In the following table, 13 crystals that contain phosphorus are compared by their net spin moments per atom, as calculated with LDA in VASP. Before these calculations, all structures had been relaxed using PBE. The chemical formula fixes the mean atomic mass, so this quantity requires no calculation.

| crystal | structure | mean atomic mass (u) | net moment per atom (μB) |
|---|---|---|---|
| Mn3Co3AsP2 | P-62m | 53.16 | 1.0 |
| CoPO4 | P3_121 | 25.65 | 0.7 |
| CsCrAsPTe7 | P1 | 107.64 | 0.3 |
| MnCdPI | P3m1 | 81.31 | 0.9 |
| VMnP2 | P-3m1 | 41.96 | 0.3 |
| Fe3Co3P4 | Pmm2 | 46.82 | 0.4 |
| Fe2Co3NiP4 | Pmm2 | 47.11 | 0.2 |
| Mn3Co3SbAsP | P-6 | 63.25 | 1.0 |
| FePO4 | P3_121 | 25.14 | 0.8 |
| FeCo3Ni2P4 | Pm | 47.39 | 0.1 |
| Mn3SnP | R-3m | 62.90 | 0.0 |
| CsCrP2Te7 | C2 | 103.64 | 0.3 |
| Co2NiRhP2 | P-62m | 56.90 | 0.0 |

Within this set, the net spin moment per atom does not follow the mean atomic mass in any recognizable way. Taken as a group, the 3 crystals that contain nickel average 0.1 μB in net spin moment per atom. The others average 0.6 μB. Although the mean atomic mass of Mn3Co3SbAsP (63.25 u) is close to that of Mn3SnP (62.90 u), the two crystals differ markedly in net spin moment per atom, with 1.0 μB and 0.0 μB.